### A computational survey of Debye temperature, density and Young's modulus in crystals of four elements

The table below summarises the Debye temperature, density and Young's modulus of 10 crystals of four elements. All values were obtained from SevenNet-l3i5 calculations performed in SevenNet.

```
crystal      structure  elastic Debye temperature (K)  density (g/cm³)  Young's modulus (GPa)
Mg2Bi3SbO12       Cmm2                          407.6              7.0                 151.14
LuAlGa2O6           R3                          500.8              7.0                 196.34
Ta3VCN3           P3m1                          510.9             12.7                 377.67
TiCo2IrSi4          Pm                          354.9              7.6                 125.67
SrCaMo2O8          I-4                          349.9              4.3                  73.68
Al3AgAs2Se2      P-4m2                          219.2              4.2                  41.53
TiVPb2O6        P4/mmm                          419.6              8.2                 182.44
CdCu2GeTe4        Ama2                          177.8              5.8                  41.96
Hf3CoNiSi3      Cmc2_1                          351.5             10.0                 182.11
InPN2O              Cm                          399.5              4.6                 100.53
```

Of the crystals considered, Ta3VCN3 has the highest Debye temperature, at 510.9 K, whereas CdCu2GeTe4 has the lowest, at 177.8 K. A higher Debye temperature is, for the most part, accompanied by a higher Young's modulus.

InPN2O and Hf3CoNiSi3 run counter to this tendency. The Debye temperature of InPN2O (399.5 K) exceeds that of Hf3CoNiSi3 (351.5 K), whereas the Young's modulus of InPN2O (100.53 GPa) is lower than that of Hf3CoNiSi3 (182.11 GPa). The 5 crystals that contain oxygen have a mean Debye temperature of 415.5 K, compared with 322.9 K for the remainder.